Table contents: Debye temperature, elastic constant C44 and effective hole mass of 7 crystals that contain boron, from PBEsol calculations performed with VASP 6.6.1.

| crystal | structure | elastic Debye temperature (K) | C44 (GPa) | hole mass (mₑ) |
|---|---|---|---|---|
| AlB2N3 | I-4m2 | 1362 | 241.09 | 0.8 |
| Al2GaBN4 | I-42m | 924 | 202.85 | 0.6 |
| InB3N4 | P-43m | 886 | 163.35 | 1.0 |
| AlB4As4N | R3m | 679 | 93.73 | 0.3 |
| AlB2As3 | I-4m2 | 524 | 83.23 | 0.2 |
| InBSbP | R3m | 349 | 36.84 | 0.2 |
| ScBSe3 | R-3c | 301 | 30.55 | 0.4 |

Sorted by elastic constant C44 or by Debye temperature, the crystals appear in the same sequence. The highest elastic constant C44 is found for AlB2N3, the lowest elastic constant C44 for ScBSe3. Mean elastic constant C44: 175.25 GPa for the 4 crystals that contain nitrogen, 50.21 GPa for the rest.